For 11 point defects in crystals that contain tantalum, the table gives the maximum shift of a host atom, defect formation energy and outward shift of the neighbours as calculated in SevenNet 0.13.0 at the SevenNet-l3i5 level.

```
crystal     crystal structure                                              defect  max. shift of a host atom (Å)  defect formation energy (eV)  mean outward shift of neighbours (Å)
Y2TaNbO8                   C2           Y vacancy (site 1 of 2), cell of 23 atoms                           0.43                        13.915                                   0.2
TaFeSb           half-Heusler                 Sb-on-Fe antisite, cell of 24 atoms                           0.30                         4.244                                   0.2
TaNbCN                   Pmm2  Ta vacancy (next to 4 C and 2 N), cell of 31 atoms                           0.27                         3.189                                   0.2
TaSi4C5                  P3m1          Si vacancy (site 2 of 4), cell of 39 atoms                           0.23                         5.802                                   0.2
TaS2                        –                 Ta vacancy, sheet, cell of 35 atoms                           0.18                         4.525                                   0.2
Hf2TaC3                I4/mmm                        Hf vacancy, cell of 29 atoms                           0.12                         6.987                                   0.1
TaNbN                    P31m                        Ta vacancy, cell of 26 atoms                           0.08                         3.153                                   0.0
TaNb3P4                    C2          Nb vacancy (site 2 of 2), cell of 31 atoms                           0.06                         2.882                                   0.0
TaNbO5                     Pm                 Nb-on-Ta antisite, cell of 28 atoms                           0.05                         1.170                                   0.0
Ta3CN2                   Pmm2     C-on-N antisite (site 3 of 3), cell of 24 atoms                           0.04                         2.209                                   0.0
Ta2Nb4AsP5                 Cm   Nb-on-Ta antisite (site 2 of 2), cell of 36 atoms                           0.01                        -0.144                                   0.0
```

The Y vacancy in Y2TaNbO8 has the largest maximum shift of a host atom in the table, 0.43 Å, and the Nb-on-Ta antisite in Ta2Nb4AsP5 has the smallest maximum shift of a host atom, 0.01 Å. There is a tendency for the maximum shift of a host atom to be larger when the outward shift of the neighbours is larger.